The table lists 15 films that contain copper. For each crystal it gives the mean nearest-neighbour distance, surface energy and work function. All values were calculated with PBE in GPAW.

```
crystal         crystal structure    film  mean nearest-neighbour distance (Å)  surface energy (J/m²)  work function (eV)
In4CuAg(100)                 I422  10.3 Å                                2.774                    0.6                3.91
BaGaCu2(11-20)               R-3m   8.7 Å                                2.672                    0.7                3.04
Cu3Au(111)             Cu3Au type   8.8 Å                                2.628                    1.1                4.82
TiAlCu(11-20)                P3m1   6.9 Å                                2.591                    1.4                3.72
LaCu2Ge2(100)              I4/mmm   8.5 Å                                2.589                    1.3                3.91
ZnCu(110)               CsCl type  12.5 Å                                2.567                    1.1                4.61
MgAl2Cu(001)                 Cmcm   3.6 Å                                2.548                    1.4                4.08
Al3InCu2(110)                Fmm2   4.3 Å                                2.532                    0.9                4.33
CuSe(10-10)             NiAs type   6.7 Å                                2.521                    0.3                5.36
Al3Cu2(10-10)               P-3m1   7.2 Å                                2.494                    1.4                4.39
CuSe2(010)                   Pnnm  18.7 Å                                2.434                    0.1                5.07
CuBiTeO(100)               P4/nmm   4.1 Å                                2.285                    0.2                3.83
CuSeS(100)                 Pca2_1   9.0 Å                                2.279                    0.2                5.12
CuS2(100)                    Pnnm   7.1 Å                                2.143                    0.4                5.12
CuO(101)                 P4_2/mmc   5.1 Å                                1.873                    0.5                5.61
```

The largest mean nearest-neighbour distance belongs to In4CuAg(100), with 2.774 Å. The smallest belongs to CuO(101), with 1.873 Å. The mean nearest-neighbour distance mostly falls as the work function grows. A few crystals may break this pattern. Cu3Au(111) and CuBiTeO(100) go against this tendency. Cu3Au(111) has the larger work function, 4.82 eV against 3.83 eV. Yet its mean nearest-neighbour distance is larger, 2.628 Å against 2.285 Å.